Calculated defect formation energy and outward shift of the neighbours of point defects in crystals that contain tellurium

The table lists the defect formation energy and outward shift of the neighbours of 11 point defects in crystals that contain tellurium, calculated with PET-OMat-S in UPET.

```
crystal,crystal structure,defect,defect formation energy (eV),mean outward shift of neighbours (Å)
GeSn2Te2S,P3m1,"Te-on-Sn antisite (3-fold site), cell of 24 atoms",1.277,0.356
BiSb3Te3Se3,–,"Se-on-Sb antisite (next to 3 Se and 3 Te), sheet, cell of 20 atoms",1.109,0.122
LaSbTe,P4/nmm,"Te vacancy, cell of 23 atoms",2.259,0.113
Zn3Cd2Te4Se,R3m,"Zn-on-Te antisite (site 4 of 4), cell of 30 atoms",3.155,0.090
AlAgTe2,R-3m,"Te-on-Ag antisite, cell of 28 atoms",0.726,0.079
In4Te5S,Cm,"Te vacancy (site 2 of 3), cell of 29 atoms",1.490,0.072
ThSbTe,P4/nmm,"Te-on-Th antisite, cell of 24 atoms",3.379,0.065
Ti4TeS3,P-6m2,"S vacancy (site 1 of 2), cell of 31 atoms",4.045,0.029
Pb8Te4Se3S,C2/m,"S-on-Se antisite (site 1 of 2), cell of 32 atoms",0.103,-0.055
Ge4SnTe4S,R3m,"Ge-on-Te antisite (site 1 of 4), cell of 30 atoms",1.429,-0.324
MgZn2Cd3Te6,P3m1,"Te vacancy (site 4 of 6), cell of 35 atoms",2.579,-0.507
```

Here the defect formation energy says little about the outward shift of the neighbours. Of all entries, the Te-on-Sn antisite in GeSn2Te2S has the largest outward shift of the neighbours (0.356 Å) and the Te vacancy in MgZn2Cd3Te6 the smallest (−0.507 Å).

The defects are neutral, and their energies refer to atoms exchanged with the pure elements.